## Elastic constant C44 and longitudinal speed of sound for crystals that contain aluminium

This table gives the elastic constant C44 and longitudinal speed of sound of 15 crystals that contain aluminium. The values come from MACE-MPA-0 calculations run in MACE 0.3.16.

| crystal | structure | C44 (GPa) | longitudinal speed of sound (km/s) |
|---|---|---|---|
| Zn2AlCuTe4 | I-42m | 29 | 3.757 |
| Mn2AlGaSn2 | P4mm | 41 | 4.142 |
| ZnAlSbSe | R3m | 20 | 4.173 |
| Al2Ga3Sb3As2 | R3m | 23 | 4.330 |
| Eu2ZnAl3 | R-3m | 45 | 4.415 |
| Al2Ga5As5P2 | R3m | 33 | 5.367 |
| AlCu | NiAs type | 54 | 5.857 |
| ThAl8Fe4 | I4/mmm | 59 | 6.162 |
| TiAlCo4 | F-43m | 85 | 6.394 |
| AlGaCu2O4 | P-3m1 | 35 | 6.562 |
| Cr2AlWN4 | P3m1 | 88 | 6.947 |
| Ga3AlN4 | R-3m | 103 | 7.608 |
| Al5GaN6 | P31m | 97 | 9.357 |
| ScAlN2 | P4/mmm | 178 | 10.275 |
| Al2BN3 | P3m1 | 95 | 10.303 |

The longitudinal speed of sound ranges from 3.757 km/s for Zn2AlCuTe4 to 10.303 km/s for Al2BN3. In most cases, the crystal with the higher elastic constant C44 also has the higher longitudinal speed of sound. Some pairs break this pattern. AlCu and AlGaCu2O4 go against this tendency. AlCu has the higher elastic constant C44 of the two (54 GPa against 35 GPa). Yet its longitudinal speed of sound is lower (5.857 km/s against 6.562 km/s). For the 5 crystals that contain nitrogen, the longitudinal speed of sound averages 8.898 km/s. For all others it averages 5.116 km/s. Calculations of this kind do not show whether all of these crystals can be made. Some of them exist only on paper.